Each of the 15 point defects in crystals that contain silicon below is given with its maximum gap near the Fermi level, change in volume per atom and distance to the site's neighbours. These were calculated with PBE in VASP 6.6.1.

<table>
<tr><th>crystal</th><th>crystal structure</th><th>defect</th><th>max. gap near the Fermi level (eV)</th><th>change in volume (%)</th><th>mean distance to neighbours (Å)</th></tr>
<tr><td>Si7Ge</td><td>C2/m</td><td>7.14% In</td><td>0.282</td><td>3.72</td><td>2.5775</td></tr>
<tr><td>SiSnC2</td><td>P3m1</td><td>N-doped, cell of 32 atoms</td><td>0.395</td><td>0.02</td><td>2.1105</td></tr>
<tr><td>Si7SnC8</td><td>R3m</td><td>4.76% Ga</td><td>0.427</td><td>0.76</td><td>2.0203</td></tr>
<tr><td>Si2GeN4</td><td>Imma</td><td>Bi-doped, cell of 28 atoms</td><td>0.496</td><td>5.63</td><td>2.1999</td></tr>
<tr><td>SiGe</td><td>I-4m2</td><td>6.67% As</td><td>0.542</td><td>0.10</td><td>2.4916</td></tr>
<tr><td>SiGe2Sn3N8</td><td>Pm</td><td>6.25% C</td><td>0.599</td><td>0.80</td><td>1.9489</td></tr>
<tr><td>SnSiO4</td><td>Cmmm</td><td>P-doped, cell of 24 atoms</td><td>0.645</td><td>14.32</td><td>2.2563</td></tr>
<tr><td>ZnSiN2</td><td>R3m</td><td>Ga-doped, −1% biaxial strain in the (0001) plane, cell of 28 atoms</td><td>0.835</td><td>-0.30</td><td>1.9366</td></tr>
<tr><td>Si4SnC5</td><td>P3m1</td><td>25% Ga</td><td>0.925</td><td>3.75</td><td>2.0397</td></tr>
<tr><td>Si5GeN8</td><td>I-4</td><td>Sb-doped, cell of 28 atoms</td><td>1.288</td><td>5.06</td><td>2.1214</td></tr>
<tr><td>SiC</td><td>P6_3mc</td><td>6.25% N, −1.5% biaxial strain in the (0001) plane</td><td>1.720</td><td>-0.28</td><td>1.9157</td></tr>
<tr><td>TiSiO4</td><td>C2</td><td>4.17% N, +0.5% biaxial strain in the (110) plane</td><td>2.586</td><td>0.23</td><td>1.7960</td></tr>
<tr><td>Si3N4</td><td>Fd-3m</td><td>Ga-doped, cell of 28 atoms</td><td>3.386</td><td>2.33</td><td>1.9120</td></tr>
<tr><td>MgSiO3</td><td>R32</td><td>Sn-doped, cell of 40 atoms</td><td>3.861</td><td>3.73</td><td>2.0634</td></tr>
<tr><td>SiO2</td><td>P3_221</td><td>N-doped, cell of 27 atoms</td><td>3.951</td><td>0.67</td><td>1.7109</td></tr>
</table>

The distance to the site's neighbours ranges from 1.7109 Å for N-doped SiO2 to 2.5775 Å for Si7Ge with 7.14% In. Most pairs of crystals follow one pattern. The one with the larger distance to the site's neighbours has the smaller maximum gap near the Fermi level. This does not hold for P-doped SnSiO4 and Si7SnC8 with 4.76% Ga. P-doped SnSiO4 has the larger distance to the site's neighbours of the two, 2.2563 Å against 2.0203 Å. Its maximum gap near the Fermi level of 0.645 eV is larger than the 0.427 eV of Si7SnC8 with 4.76% Ga. Of these crystals, 5 contain germanium. Their mean distance to the site's neighbours is 2.2679 Å, against 1.9761 Å for the others.